Results for films that contain nickel: mean nearest-neighbour distance and surface energy

We calculate the mean nearest-neighbour distance and surface energy of 9 films that contain nickel with MEAM in LAMMPS, and the table below gives the results.

```
crystal       crystal structure    film  mean nearest-neighbour distance (Å)  surface energy (J/m²)
TiNi3(111)           Cu3Au type   4.1 Å                                 2.51                    2.1
Ni5Pt(100)                 Cmmm   5.4 Å                                 2.49                    1.9
NiCu(10-10)                R-3m   4.4 Å                                 2.44                    1.6
CoNi2(0001)           CdI2 type   6.0 Å                                 2.45                    1.6
Fe2CoNi(100)              I-4m2   5.2 Å                                 2.48                    2.3
Ni3Cu(111)           Cu3Au type  10.1 Å                                 2.48                    1.4
Fe4Ni(100)                 C2/m   5.8 Å                                 2.41                    2.4
CoNi4(100)                 C2/m   3.5 Å                                 2.45                    2.0
CoNi(110)                P4/mmm   6.9 Å                                 2.43                    2.0
```

Ni3Cu(111) gives the lowest surface energy we find in this table, 1.4 J/m², while Fe4Ni(100) gives the highest surface energy, 2.4 J/m². No clear tendency connects surface energy and mean nearest-neighbour distance in the table.